For 6 crystals of space group Fm-3m we compute the maximum zone-centre phonon frequency without LO shift, minimum optical phonon frequency and volume per atom with MACE-MPA-0, using MACE, and collect the results in the table below.

| crystal | max. phonon at Γ, no LO shift (cm⁻¹) | min. optical phonon at Γ (cm⁻¹) | volume per atom (Å³) |
|---|---|---|---|
| Sc2ZrCoO6 | 914.00 | −341.22 | 11.9 |
| ScZn2SbO6 | 877.36 | −327.04 | 12.6 |
| KSn2BiO6 | 820.33 | −253.08 | 13.5 |
| Ca2ZrPbO6 | 795.02 | −238.56 | 14.9 |
| HfRuSn2O6 | 785.31 | −156.77 | 13.4 |
| Sr2RuBiO6 | 663.66 | −194.23 | 15.2 |

For the volume per atom, Sr2RuBiO6 marks the upper end of the table at 15.2 Å³, and Sc2ZrCoO6 marks the lower end at 11.9 Å³. On the whole, the maximum zone-centre phonon frequency without LO shift falls as the volume per atom rises, although the trend admits exceptions. KSn2BiO6 and HfRuSn2O6 depart from the trend. With a volume per atom of 13.5 Å³, KSn2BiO6 exceeds HfRuSn2O6 (13.4 Å³), yet the maximum zone-centre phonon frequency without LO shift of KSn2BiO6, 820.33 cm⁻¹, is higher than that of HfRuSn2O6, 785.31 cm⁻¹. We follow the usual convention and print imaginary phonon frequencies as negative values. Any such value tells us that the structure is unstable as it stands.